Calculated values of band gaps for 8 crystals that contain fluorine are collected in the table. The calculations used PBEsol in CP2K. All structures come from an earlier relaxation with HSE06, a different method. The mean atomic mass is not a result of the calculations but follows directly from the formula.

```
crystal  structure  band gap (eV)  mean atomic mass (u)
La2SeNF       C2/m            1.9                  78.0
BaNiF6        R-3m            1.5                  38.8
BaMnF6       Fm-3m            2.7                  38.3
SrGeF6       Fm-3m            6.3                  34.3
SrMnF6       Fm-3m            2.7                  32.1
MnZnF6       Fm-3m            1.6                  29.3
CaMnF6       Fm-3m            2.6                  26.1
MgMnF6       Fm-3m            2.1                  24.2
```

At the top of the range, SrGeF6 reaches a band gap of 6.3 eV. At the bottom stands BaNiF6 with 1.5 eV. Comparing the mean atomic mass with the band gap row by row gives no clear pattern.